**Table of formation energy, mean nearest-neighbour distance and density for crystals of two elements**

The 14 crystals of two elements in the table below were calculated with PBEsol in VASP 6.6.1, and for each we give the formation energy, mean nearest-neighbour distance and density.

```
crystal	structure	formation energy (eV/atom)	mean nearest-neighbour distance (Å)	density (g/cm³)
ScTi7	P-6m2	0.03	2.8560	4.559
PtGe	P-3m1	-0.11	2.4003	11.366
W4Mo	R-3m	0.00	2.7286	17.633
NiCu	C2/m	0.03	2.4511	9.400
AlAg	CsCl type	0.00	2.7582	6.931
ZrS	wurtzite	-1.18	2.4700	4.896
PtMo2	R32	-0.15	2.7486	14.219
VAl	WC type	-0.14	2.6966	4.580
Ta5Ge3	I4/mcm	-0.41	2.6386	14.338
Hg3P2	Pn-3m	0.42	2.7014	9.079
Ba2Sn3	Immm	-0.62	3.2510	6.062
CaGe2	P6_3mc	-0.52	2.6788	4.463
HfH2	fluorite	-0.58	2.0232	11.755
In2Pd	Immm	-0.29	2.8515	9.646
```

Hg3P2 has the highest formation energy in the table, at 0.42 eV/atom, and ZrS has the lowest formation energy, at −1.18 eV/atom. Comparing the mean nearest-neighbour distance with the formation energy, no clear trend emerges across these crystals. Hg3P2 (2.7014 Å) and CaGe2 (2.6788 Å) match closely in mean nearest-neighbour distance. Their formation energy, however, is 0.42 eV/atom and −0.52 eV/atom, respectively.